**Table of lattice parameter c, density and mean nearest-neighbour distance for crystals of space group P6/mmm that contain bismuth**

For 8 crystals of space group P6/mmm that contain bismuth, the lattice parameter c, density and mean nearest-neighbour distance were calculated with r2SCAN, using VASP, and are listed below. Unlike the other columns, the mean atomic mass comes directly from the formula.

| crystal | c (Å) | density (g/cm³) | mean nearest-neighbour distance (Å) | mean atomic mass (u) |
|---|---|---|---|---|
| TlBi2 | 3.422 | 10.70 | 3.338 | 207.4 |
| Ag2Bi | 3.216 | 10.56 | 2.957 | 141.6 |
| AgBi2 | 3.205 | 10.29 | 3.197 | 175.3 |
| InBi2 | 3.315 | 9.41 | 3.308 | 177.6 |
| Cd2Bi | 3.704 | 9.11 | 3.049 | 144.6 |
| In2Bi | 3.241 | 8.37 | 3.224 | 146.2 |
| MgBi2 | 3.231 | 8.18 | 3.231 | 147.4 |
| Mg2Bi | 3.442 | 5.53 | 3.098 | 85.9 |

The mean atomic mass and the mean nearest-neighbour distance tend to rise together: where the mean atomic mass is higher, the mean nearest-neighbour distance is mostly larger as well. The tendency does not hold for Ag2Bi compared with Mg2Bi. Although the mean atomic mass of Ag2Bi is higher, at 141.6 u against 85.9 u, its mean nearest-neighbour distance of 2.957 Å is smaller than the 3.098 Å of Mg2Bi. TlBi2 shows the largest mean nearest-neighbour distance in the table, 3.338 Å. The smallest mean nearest-neighbour distance, 2.957 Å, belongs to Ag2Bi.